Calculated mean nearest-neighbour distance and density of states near the Fermi level of crystals that contain silicon

The table below lists 17 crystals that contain silicon with their mean nearest-neighbour distance and density of states near the Fermi level, all calculated with PBE in VASP 6.6.1.

```
crystal,structure,mean nearest-neighbour distance (Å),DOS within 0.2 eV of the Fermi level (states/eV per atom)
MgAg2SiO4,P-3m1,1.974,0.42
SiGe5C2,R3m,2.155,0.08
Co2RuSi6,Immm,2.339,0.47
Ru6Si2B,P-62m,2.350,0.82
ZrFe2Si2,I4/mmm,2.382,0.76
CoPd2Si6,P-3m1,2.384,0.22
LiFeSi2,Cmcm,2.397,0.53
Ni2Ru2SiGe,P3m1,2.446,0.73
HfCoSi4,Amm2,2.467,0.53
HfTiSi2,Pmn2_1,2.534,0.28
TiPtSi2,Pmma,2.548,0.52
Ti2TaVSi4,Pmmm,2.550,0.55
Hf2Ti2Si3Ge,Pm,2.566,0.28
TiTaSi2,Cmmm,2.579,0.54
LaOs2Si2,I4/mmm,2.586,0.52
HfTi2VSi4,Pmmm,2.587,0.61
WMoSi3Ge,P4mm,2.611,0.13
```

Of all entries, Ru6Si2B has the highest density of states near the Fermi level (0.82 states/eV per atom), while the density of states near the Fermi level of SiGe5C2 is lowest (0.08 states/eV per atom). There is no clear trend between the density of states near the Fermi level and the mean nearest-neighbour distance here. Of these crystals, 3 contain ruthenium. Their mean density of states near the Fermi level is 0.67 states/eV per atom, while the others have a mean of 0.43 states/eV per atom.